The table below contains 8 crystals of two elements, together with their minimum direct gaps as calculated in GPAW 26.7.0 with PW91. All calculations use crystal structures that had previously been relaxed with rev-vdW-DF2. The mean atomic mass follows from the chemical formula alone and is not a result of the calculations.

| crystal | minimum direct gap (eV) | mean atomic mass (u) |
|---|---|---|
| BN (P-6m2) | 4.43 | 12.41 |
| BN (P6_3/mmc) | 3.55 | 12.41 |
| GaN (P6_3/mmc) | 1.81 | 41.87 |
| MoSe2 (P6_3/mmc) | 1.40 | 84.63 |
| GeSe (wurtzite) | 1.22 | 75.80 |
| MoTe2 (R3m) | 1.06 | 117.05 |
| MoTe2 (P6_3/mmc) | 1.01 | 117.05 |
| GeSe (Pnma) | 0.89 | 75.80 |

The minimum direct gap is largest for BN (P-6m2), at 4.43 eV, and smallest for GeSe (Pnma), at 0.89 eV. The minimum direct gap broadly runs against the mean atomic mass: where the mean atomic mass is higher, the minimum direct gap is mostly smaller.

The tendency does not hold for every pair. For MoTe2 (R3m), the mean atomic mass is higher than for GeSe (Pnma) (117.05 u and 75.80 u), but the minimum direct gap is larger (1.06 eV and 0.89 eV). The 3 crystals that contain nitrogen have a mean minimum direct gap of 3.26 eV, while the others have a mean of 1.12 eV.